### Crystals that contain indium: mean nearest-neighbour distance and shear modulus

Calculations with PBE in GPAW 26.7.0 gave mean nearest-neighbour distance and shear modulus for 12 crystals that contain indium, as tabulated below.

```
crystal            mean nearest-neighbour distance (Å)  shear modulus (GPa)
NaSrIn3P4 (P-43m)                                2.679                 13.2
Mg2MnIn (Heusler)                                2.959                 13.6
InBi (wurtzite)                                  2.954                 14.0
InSb (wurtzite)                                  2.860                 19.3
InF3 (R-3c)                                      2.098                 21.1
InAs (wurtzite)                                  2.671                 24.6
In2AsP (P3m1)                                    2.610                 27.4
In4AsP3 (P-43m)                                  2.592                 30.2
InP (wurtzite)                                   2.573                 31.3
InN (NiAs type)                                  2.374                 32.5
InN (wurtzite)                                   2.179                 53.6
YInN2 (P4/mmm)                                   2.407                100.7
```

Mean nearest-neighbour distance and shear modulus tend to move in opposite directions: where mean nearest-neighbour distance is larger, shear modulus is usually lower. An exception: InP has a mean nearest-neighbour distance of 2.573 Å against 2.098 Å for InF3, so the larger value, but a shear modulus of 31.3 GPa against 21.1 GPa, which is higher. Down the group, shear modulus falls at each step: InN (wurtzite) 53.6 GPa, InP 31.3 GPa, InAs 24.6 GPa, InSb 19.3 GPa, InBi 14.0 GPa. Values of shear modulus range from 13.2 GPa for NaSrIn3P4 to 100.7 GPa for YInN2.